This table holds density of states near the Fermi level, Fermi velocity and volume per atom for 15 crystals of four elements. The values come from revPBE calculations in SIESTA. The mean atomic mass is not a calculated result but follows from the formula.

\begin{tabular}{lrrrrr}
\hline
crystal & structure & DOS within 0.2 eV of the Fermi level (states/eV per atom) & mean Fermi velocity (×10⁵ m/s) & volume per atom (Å³) & mean atomic mass (u) \\
\hline
TiWCN & R3m & 0.3 & 6.10 & 10.34 & 64.4 \\
TiNbCN & R3m & 0.4 & 6.02 & 10.68 & 41.7 \\
TiAlCoNi & Pmmm & 0.9 & 3.03 & 12.89 & 48.1 \\
WMoSiN & Pmm2 & 0.4 & 3.63 & 13.07 & 80.5 \\
TiAlCoCu & Pmmm & 0.8 & 3.16 & 13.44 & 49.3 \\
TaWSiN & Pmm2 & 0.4 & 4.50 & 13.53 & 101.7 \\
TiAlCoIr & Pmmm & 0.6 & 3.47 & 13.80 & 81.5 \\
TiAlCoPt & Pmmm & 0.7 & 3.15 & 14.42 & 82.2 \\
CuAgIrRu & P3m1 & 0.8 & 4.44 & 14.84 & 116.2 \\
AlNiAgPt & F-43m & 0.5 & 5.61 & 14.88 & 97.2 \\
AlAgPtRu & F-43m & 1.0 & 3.28 & 15.50 & 107.8 \\
SrCoSO & Pmmm & 0.7 & 2.94 & 18.86 & 48.7 \\
SrNiSO & Pmmm & 0.7 & 2.83 & 18.94 & 48.6 \\
LaMgAlAu & F-43m & 0.4 & 6.75 & 23.69 & 96.8 \\
AuBiTeSe & R3m & 0.3 & 6.37 & 27.64 & 153.1 \\
\hline
\end{tabular}

The density of states near the Fermi level tends to be lower where the Fermi velocity is higher. One exception: AlAgPtRu has a higher Fermi velocity than SrNiSO (3.28 ×10⁵ m/s against 2.83 ×10⁵ m/s), while its density of states near the Fermi level is higher (1.0 states/eV per atom against 0.7 states/eV per atom).